### Computed transverse speed of sound, Young's modulus, volume per atom and density for a set of crystals of two elements

The following table gives 17 crystals of two elements together with their transverse speed of sound, Young's modulus, volume per atom and density, as obtained from rVV10 calculations run in the unnamed plane-wave code.

| crystal | structure | transverse speed of sound (km/s) | Young's modulus (GPa) | volume per atom (Å³) | density (g/cm³) |
|---|---|---|---|---|---|
| ZrTe2 | Pa-3 | 1.907 | 59.8 | 31.256 | 6.13 |
| TeSe | C2 | 1.642 | 37.9 | 30.980 | 5.54 |
| GeTe | R3m | 1.939 | 52.7 | 29.358 | 5.66 |
| MoTe2 | Pa-3 | 2.327 | 101.2 | 26.666 | 7.29 |
| VTe2 | Pa-3 | 2.482 | 97.2 | 26.388 | 6.42 |
| GeSe | R3m | 2.087 | 55.7 | 24.662 | 5.10 |
| ZrSe2 | Pca2_1 | 2.312 | 80.7 | 24.030 | 5.74 |
| GeS | R3m | 2.473 | 61.0 | 21.862 | 3.98 |
| YCu | CsCl type | 2.402 | 89.5 | 21.161 | 5.98 |
| SnO | Pnma | 1.416 | 28.6 | 19.803 | 5.65 |
| MgAu | CsCl type | 1.709 | 78.5 | 18.309 | 10.03 |
| ThN | rock salt | 2.755 | 224.4 | 17.744 | 11.51 |
| MnAu | CsCl type | 1.600 | 87.1 | 16.846 | 12.42 |
| Nb2O5 | C2/m | 3.414 | 137.6 | 14.412 | 4.38 |
| V2O5 | P-1 | 2.928 | 73.8 | 13.178 | 3.27 |
| BP | zinc blende | 7.451 | 362.6 | 11.893 | 2.92 |
| TiN | rock salt | 5.848 | 441.4 | 9.765 | 5.26 |

Crystals with a higher Young's modulus tend to have a higher transverse speed of sound as well, although the trend is not strict. One exception is worth pointing out: MoTe2 has a higher Young's modulus than V2O5 (101.2 GPa against 73.8 GPa), but its transverse speed of sound is lower, 2.327 km/s compared with 2.928 km/s.

We see a further exception when MnAu is compared with GeSe. Here MnAu has the higher Young's modulus, 87.1 GPa against 55.7 GPa for GeSe. Its transverse speed of sound, however, is lower: 1.600 km/s for MnAu and 2.087 km/s for GeSe. For GeS 2.473 km/s, GeSe 2.087 km/s, GeTe 1.939 km/s, where one element is replaced by the next one down the same group, the transverse speed of sound goes down at each step. The transverse speed of sound is highest for BP (7.451 km/s) and lowest for SnO (1.416 km/s).